Here we look at 6 germanium-doped crystals. For each one, the table gives the distance to the site's neighbours and change in volume per atom, calculated with PBE+D3(BJ) using Quantum ESPRESSO.

| crystal | crystal structure | defect | mean distance to neighbours (Å) | change in volume (%) |
|---|---|---|---|---|
| Al2PN | R3m | Ge-doped, cell of 28 atoms | 2.413 | -1.716 |
| Al4TeSeS2 | P3m1 | Ge-doped, cell of 32 atoms | 2.519 | -0.201 |
| BiSBr | Pnma | Ge-doped, cell of 24 atoms | 2.640 | -0.788 |
| SbI4 | Imma | Ge-doped, cell of 30 atoms | 2.959 | -0.527 |
| BiSbTe2Se | R3m | Ge-doped, cell of 35 atoms | 2.987 | -0.846 |
| PbBi2Sb2Te7 | P3m1 | Ge-doped, cell of 36 atoms | 3.063 | -0.773 |

The change in volume per atom runs from -1.716 % for Ge-doped Al2PN up to -0.201 % for Ge-doped Al4TeSeS2. Knowing the distance to the site's neighbours of a crystal here does not tell you much about its change in volume per atom.